Below you will find 6 crystals that contain oxygen. Their effective hole mass and band gap were calculated with optB88-vdW, and VASP 6.6.1 was the program used. The structures used here were relaxed beforehand with a different method, PBEsol. Only the mean atomic mass is not calculated here. It is simply derived from the formula of each crystal.

| crystal | structure | hole mass (mₑ) | band gap (eV) | mean atomic mass (u) |
|---|---|---|---|---|
| ZrHfPb2O6 | I4/m | 0.770 | 2.2 | 78.0 |
| ZrHf2O6 | P-3m1 | 0.731 | 3.6 | 60.5 |
| Zr2HfSnO8 | P-1 | 1.869 | 2.7 | 50.6 |
| LuYAl2O6 | P4/mmm | 0.753 | 3.0 | 41.4 |
| MgSnO3 | R-3 | 1.881 | 2.8 | 38.2 |
| MgTiO3 | R-3c | 0.661 | 2.4 | 24.0 |

It is worth checking whether mean atomic mass and effective hole mass are related. For these crystals, no clear link can be seen. Looking down the column, MgSnO3 has the largest effective hole mass in the table (1.881 mₑ), while MgTiO3 has the smallest (0.661 mₑ).